For 12 films with (010) faces that contain bromine, the band gap, electron affinity and mean nearest-neighbour distance listed here were obtained from calculations with PBEsol, carried out in VASP.

```
crystal             crystal structure                    film  band gap (eV)  electron affinity (eV)  mean nearest-neighbour distance (Å)
Zr3Si3Br2N6F4(010)                  –  7 Å, Br at the surface            2.8                     3.0                                1.817
Ca2Si2As3Br3(010)                  Cm                   4.1 Å            1.6                     3.5                                2.440
Cs2BrClO6(010)                     Cm                   9.6 Å            4.3                     2.3                                1.896
RbInBr4(010)                   P2_1/c                   7.2 Å            2.6                     3.9                                2.667
InBr(010)                        Cmcm                   6.0 Å            2.3                     2.7                                2.970
Li4BrCl3(010)                    C2/m                   9.1 Å            4.7                     1.7                                2.439
Li5BrCl4(010)                    Immm                  10.3 Å            4.9                     1.3                                2.490
CdBiS2Br(010)                    C2/m                   4.0 Å            2.3                     4.0                                2.574
CsPbBr3(010)                     Pnma                   9.1 Å            3.2                     2.7                                2.962
MnSbS2Br(010)                    C2/m                   3.8 Å            1.1                     4.3                                2.439
Cu2BrCl(010)                   Pmc2_1                  19.8 Å            0.8                     4.3                                2.310
BaSbBr(010)                      Fdd2                   5.1 Å            0.9                     2.7                                2.907
```

The largest mean nearest-neighbour distance in the table belongs to InBr(010) (2.970 Å). The smallest is that of Zr3Si3Br2N6F4(010) (1.817 Å). No clear relation between the electron affinity and the mean nearest-neighbour distance can be discerned in this table.